Lattice parameter a and density across a set of crystals of space group P4_2/mnm that contain oxygen

We calculated the lattice parameter a and density of 16 crystals of space group P4_2/mnm that contain oxygen with PET-OMat-S, running the calculations in UPET 0.3.1. The table gathers the results. The mean atomic mass in the table is not a result of the calculations. It follows directly from the chemical formula.

```
crystal  mean atomic mass (u)  a (Å)  density (g/cm³)
CdO                        64  6.236             5.97
PbO2                       80  5.097             8.92
NbO2                       42  4.998             5.63
TaO2                       71  4.988             9.87
ZnBi2O6                    64  4.963             7.88
In2WO6                     57  4.888             7.30
Ta2VO6                     57  4.846             7.80
Ta2MnO6                    57  4.841             7.74
Ta2CuO6                    58  4.825             8.16
Ta2NiO6                    57  4.782             8.17
MoO2                       43  4.700             5.91
Fe2TeO6                    37  4.679             5.52
Rh2WO6                     54  4.673             8.04
VO2                        28  4.509             4.46
CrO2                       28  4.475             4.66
MnO2                       29  4.462             4.93
```

Sort the rows by mean atomic mass and the lattice parameter a mostly climbs along with it, so a higher mean atomic mass usually means a larger lattice parameter a. Not every pair follows this rule. Ta2CuO6 has a higher mean atomic mass than NbO2 (58 u against 42 u), yet its lattice parameter a is smaller: 4.825 Å against 4.998 Å.